### Computed values of defect formation energy and maximum shift of a host atom for point defects in crystals that contain gallium

Every value in the table below is a calculated one: VASP 6.6.1 was used with LDA to obtain the defect formation energy and maximum shift of a host atom of 9 point defects in crystals that contain gallium.

```json
[
  {"crystal": "AlGa2In2N5", "crystal structure": "R3m", "defect": "In vacancy (site 2 of 2), cell of 39 atoms", "defect formation energy (eV)": 3.5, "max. shift of a host atom (Å)": 0.119},
  {"crystal": "Ga2InAs3", "crystal structure": "Imm2", "defect": "Ga-on-In antisite, cell of 30 atoms", "defect formation energy (eV)": -0.2, "max. shift of a host atom (Å)": 0.138},
  {"crystal": "Ga3Sb2As", "crystal structure": "P3m1", "defect": "O interstitial, +3% biaxial strain in the (0001) plane, cell of 25 atoms", "defect formation energy (eV)": -2.1, "max. shift of a host atom (Å)": 0.520},
  {"crystal": "Zn2Al3GaO8", "crystal structure": "Cm", "defect": "Al vacancy (site 2 of 3), cell of 27 atoms", "defect formation energy (eV)": 11.4, "max. shift of a host atom (Å)": 0.297},
  {"crystal": "Al2GaInO6", "crystal structure": "Cm", "defect": "O vacancy (next to 3 Al and 1 Ga), cell of 29 atoms", "defect formation energy (eV)": 5.8, "max. shift of a host atom (Å)": 0.853},
  {"crystal": "Li2GaRh", "crystal structure": "F-43m", "defect": "Rh vacancy, cell of 31 atoms", "defect formation energy (eV)": 1.2, "max. shift of a host atom (Å)": 0.213},
  {"crystal": "GaP", "crystal structure": "R-3m", "defect": "Ga vacancy, cell of 27 atoms", "defect formation energy (eV)": 3.0, "max. shift of a host atom (Å)": 0.480},
  {"crystal": "Al4GaCuO8", "crystal structure": "F-43m", "defect": "O vacancy (next to 3 Al and 1 Ga), cell of 27 atoms", "defect formation energy (eV)": 6.1, "max. shift of a host atom (Å)": 0.379},
  {"crystal": "Ga3SbAsP", "crystal structure": "P3m1", "defect": "As-on-Ga antisite (next to 3 P and 1 Sb), cell of 24 atoms", "defect formation energy (eV)": 1.8, "max. shift of a host atom (Å)": 0.128}
]
```

At one end of the range is the Al vacancy in Zn2Al3GaO8, whose defect formation energy is highest in the table at 11.4 eV, and at the other end is the O interstitial in Ga3Sb2As, whose defect formation energy is lowest, at −2.1 eV. In this table the defect formation energy and the maximum shift of a host atom show no clear relation to each other. Averaged over the 3 crystals that contain oxygen, the defect formation energy is 7.8 eV. For the remaining crystals the average is 1.2 eV. The defect energies in this report are for neutral defects, with atoms exchanged with the pure elements.